# Density of states near the Fermi level, degree of spin polarisation near the Fermi level and net spin moment per atom of crystals that contain tin

For 8 crystals that contain tin, the density of states near the Fermi level, degree of spin polarisation near the Fermi level and net spin moment per atom were calculated with LDA in SIESTA 5.4.2 and collected in the table below. Structural relaxation had been carried out earlier with a different method, PBEsol. Mean atomic masses were taken from the composition given by each formula and were not part of the calculated results.

```
crystal             DOS within 0.2 eV of the Fermi level (states/eV per atom)  mean atomic mass (u)  degree of spin polarisation (%)  net moment per atom (μB)
Tl2NiSnTe4 (I-42m)                                                        0.8                137.07                                3                      0.02
FeCoSn2 (P2_1)                                                            0.8                 88.05                               56                      0.32
ScVSn2 (Pmn2_1)                                                           0.8                 83.33                               23                      0.33
ZrCo2Sn (Heusler)                                                         0.7                 81.95                               20                      0.44
FeCu2SnSe4 (I-42m)                                                        0.5                 77.19                               47                      0.46
RuSnPb2O6 (P4/mmm)                                                        0.4                 73.02                               13                      0.10
Mn3Fe3Sn2 (P-6m2)                                                         0.8                 71.22                               28                      1.38
BaMn2SnO6 (P4/mmm)                                                        0.3                 46.19                               56                      0.59
```

- The table showed a tendency for crystals of higher mean atomic mass to have a smaller net spin moment per atom.
- Not every crystal followed this tendency. ScVSn2, with a mean atomic mass of 83.33 u, had a higher mean atomic mass than RuSnPb2O6 (73.02 u), yet its net spin moment per atom of 0.33 μB was larger than the 0.10 μB of RuSnPb2O6.
- Mn3Fe3Sn2 showed the largest net spin moment per atom in the table (1.38 μB), while the smallest net spin moment per atom, 0.02 μB, was found for Tl2NiSnTe4.

The calculations did not settle whether each of these crystals can be made. Some of them exist only on paper.